## Calculated elastic constant C33, bulk modulus and longitudinal speed of sound of crystals that contain tellurium

The elastic constant C33, bulk modulus and longitudinal speed of sound given here for 10 crystals that contain tellurium were calculated, with PET-OMat-S as the method and UPET 0.3.1 as the code. No calculation was needed for the mean atomic mass, which is given by the formula.

| crystal | C33 (GPa) | mean atomic mass (u) | bulk modulus (GPa) | longitudinal speed of sound (km/s) |
|---|---|---|---|---|
| Sc4Te (P-42_1c) | 95 | 61 | 56.4 | 4.9 |
| Ge4SnTe4S (R3m) | 29 | 95 | 29.8 | 3.1 |
| Ga2NiTe4 (P-42m) | 39 | 101 | 30.6 | 2.8 |
| Cu3SbTe4 (I-42m) | 61 | 103 | 50.0 | 3.4 |
| Zn2AlAuTe4 (I-42m) | 59 | 108 | 44.7 | 3.4 |
| Sn4Te3Se (P4/mmm) | 104 | 117 | 38.7 | 3.3 |
| ZnAgAuGeTe4 (I-4) | 52 | 119 | 43.0 | 3.2 |
| MgPb2Te2Se (P-3m1) | 64 | 129 | 42.4 | 3.2 |
| PdPtTe4 (P-3m1) | 54 | 135 | 53.6 | 3.2 |
| Hg2TeSe (R3m) | 64 | 152 | 36.4 | 2.7 |

The bulk modulus and the longitudinal speed of sound broadly follow each other in this table: where one is higher, the other is mostly higher. An example that does not fit is ZnAgAuGeTe4, whose bulk modulus (43.0 GPa) is higher than that of Sn4Te3Se (38.7 GPa), although its longitudinal speed of sound (3.2 km/s) is lower than that of Sn4Te3Se (3.3 km/s). PdPtTe4 and Zn2AlAuTe4 are another exception. PdPtTe4 has the higher bulk modulus (53.6 GPa against 44.7 GPa), yet its longitudinal speed of sound is lower than that of Zn2AlAuTe4 (3.2 km/s against 3.4 km/s). Sc4Te has the highest longitudinal speed of sound in the table, 4.9 km/s, and Hg2TeSe the lowest, 2.7 km/s.